Crystals that contain silicon: band gaps

For 9 crystals that contain silicon, the table gives the band gaps obtained from PW91 calculations in PySCF. Structures used here come from an earlier relaxation with PBE. Mean atomic masses in the table follow directly from the formulas and are not results of the calculations.

```
crystal            band gap (eV)  mean atomic mass (u)
SiO2 (rutile)              4.986                    20
Si3N4 (P6_3/m)             4.183                    20
Si3N4 (I-43d)              4.036                    20
Si5Ge (P31m)               0.506                    36
SiSn (C2/c)                0.267                    73
TaMoSi2Ge2 (Amm2)          0.000                    80
WMoSi3Ge (Amm2)            0.000                    73
HfPtSi (Pnma)              0.000                   134
PtSi (wurtzite)            0.000                   112
```

On average, the band gap is 0.169 eV for the 3 crystals that contain germanium and 2.245 eV for the rest. Where the mean atomic mass is higher, the band gap is usually smaller.